Table of minimum direct gap and ionisation energy for films that contain strontium

Here we give the minimum direct gap and ionisation energy of 9 films that contain strontium. The values come from HISS calculations in the unnamed plane-wave code. The crystal structures were relaxed beforehand with PBEsol.

```
crystal,crystal structure,film,minimum direct gap (eV),ionisation energy (eV)
Sr2SO3(100),–,"10 Å, S at the surface",3.9,6.4
Sr2SeO3(100),–,"10 Å, Se at the surface",3.2,6.1
SrO2(100),–,"10 Å, O at the surface",4.8,5.8
BaSrCu2O3(100),–,"13 Å, Sr at the surface",3.8,5.4
Ba6Sr5Pb4S15(100),–,"11 Å, Pb at the surface",1.8,5.3
Ba6Sr5Ca4S15(100),–,"11 Å, Ca at the surface",3.0,5.2
Ba2SrS3(100),–,"11 Å, Ba at the surface",3.0,4.6
Ra4Ba6Sr5S15(100),–,"11 Å, Ra at the surface",3.0,4.4
Sr2ZnAsP(100),Cmc2_1,4.2 Å,1.0,3.2
```

SrO2(100) has the largest minimum direct gap in the table, 4.8 eV. Sr2ZnAsP(100) has the smallest, 1.0 eV. As a rule, the minimum direct gap is larger where the ionisation energy is higher. The rule does not always hold. Compare Ba6Sr5Pb4S15(100) and Ba2SrS3(100): ionisation energy 5.3 eV and 4.6 eV, minimum direct gap 1.8 eV and 3.0 eV. Here the crystal with the higher ionisation energy has the smaller minimum direct gap, against the trend. Group the crystals that contain oxygen. There are 4 of them, with a mean minimum direct gap of 3.9 eV. The others average 2.4 eV.